**Density, maximum atomic spin moment and band gap of crystals that contain oxygen, calculated values**

Below are 10 crystals that contain oxygen with their density, maximum atomic spin moment and band gap. The values were calculated with r2SCAN, using the unnamed plane-wave code.

```
crystal     structure  density (g/cm³)  max. spin moment of an atom (μB)  band gap (eV)
Ba2FePbO6       Fm-3m              7.6                             3.272            0.0
CoSnO3            R-3              6.6                             2.637            0.7
TiTa2CrO8        Imm2              7.4                             2.486            0.3
MgCoHg2O4          Cm              8.0                             2.419            0.0
Sr2ScRuO6       Fm-3m              5.4                             1.758            0.6
HfTiNi2O6          R3              6.9                             1.649            2.4
AlNi2Cu3O6       C2/m              5.9                             1.146            0.0
CaRuO3           Pnma              5.5                             1.135            0.0
K4MoCO6            C2              3.0                             0.874            0.8
Mg4CuO5          I4/m              4.3                             0.651            0.0
```

MgCoHg2O4 has the highest density in the table (8.0 g/cm³). The lowest density belongs to K4MoCO6 (3.0 g/cm³). There is a tendency for the maximum atomic spin moment to be larger in crystals whose density is higher. MgCoHg2O4 and CoSnO3 go against this. The density of MgCoHg2O4 is higher (8.0 g/cm³ against 6.6 g/cm³), but its maximum atomic spin moment is smaller (2.419 μB against 2.637 μB).